For each of 16 crystals that contain niobium, the table gives the elastic constant C12, effective electron mass and elastic constant C11 as calculated with r2SCAN in the unnamed plane-wave code.

\begin{tabular}{lrrr}
\hline
crystal & C12 (GPa) & electron mass (mₑ) & C11 (GPa) \\
\hline
Na3NbSe4 (I-43m) & 13 & 0.964 & 40.34 \\
NbAu3Se4 (P-43m) & 17 & 0.217 & 66.91 \\
AgNbO3 (Fd-3m) & 102 & 0.462 & 197.55 \\
BaNb2O6 (P-31m) & 123 & 2.638 & 215.57 \\
NaNbO3 (R3c) & 79 & 1.022 & 219.69 \\
Rb2KTaNb2O9 (P3m1) & 81 & 0.809 & 229.93 \\
TaNbAg2O6 (R3) & 131 & 0.762 & 241.16 \\
Na2TaNbO6 (R3) & 81 & 0.760 & 242.49 \\
Rb2KTa2NbO9 (P3m1) & 92 & 0.658 & 249.15 \\
Li2TaNbO6 (R-3) & 52 & 0.655 & 282.60 \\
LuNbGe2O8 (I-4m2) & 74 & 2.125 & 364.92 \\
Cs2TaNbO6 (P4/mmm) & 100 & 0.446 & 366.18 \\
LuNbSiGeO8 (I-4m2) & 74 & 2.576 & 391.49 \\
NbMnAlCo (F-43m) & 129 & 1.004 & 392.14 \\
K3Ta2NbO9 (P4/mmm) & 82 & 0.435 & 449.51 \\
Na2TaNbO6 (P4/mmm) & 78 & 0.433 & 463.26 \\
\hline
\end{tabular}

There is no evident connection here between elastic constant C11 and effective electron mass. At 2.638 mₑ, the effective electron mass of BaNb2O6 is the largest in the table. The effective electron mass of NbAu3Se4, at 0.217 mₑ, is the smallest.

Calculations of this kind do not show whether all of these crystals can be made, and some of them exist only on paper.